Calculated mean nearest-neighbour distance and surface energy for films that contain silicon

Here we compare 12 films that contain silicon. We calculate their mean nearest-neighbour distance and surface energy with SevenNet-0, using SevenNet.

```
crystal	crystal structure	film	mean nearest-neighbour distance (Å)	surface energy (J/m²)
Si2GeN4(010)	P2_1/m	6.0 Å	1.693	2.307
Zr2SiGe(010)	Pmn2_1	21.0 Å	2.660	1.837
MgSiN2(11-20)	R3m	4.6 Å	1.766	1.210
Pd2SiGe(010)	Pmc2_1	18.5 Å	2.463	1.179
PdSi(001)	P4/nmm	15.1 Å	2.448	1.140
SnSiO4(010)	Cmmm	12.9 Å	1.869	1.052
MgSiO3(0001)	R-3	4.6 Å	1.824	1.012
Pt2SiGe(100)	Pmn2_1	7.3 Å	2.392	0.869
CoRuSi2(110)	P4/mmm	8.1 Å	2.376	0.770
Si2GeC(11-20)	P3m1	6.8 Å	1.983	0.577
SrSi2(110)	I4_1/amd	6.3 Å	2.603	0.485
SiGeO4(100)	P2_1	4.3 Å	1.659	0.440
```

We see no clear link between the surface energy and the mean nearest-neighbour distance here. Si2GeN4(010) has the highest surface energy in the table, 2.307 J/m², and SiGeO4(100) has the lowest surface energy, 0.440 J/m².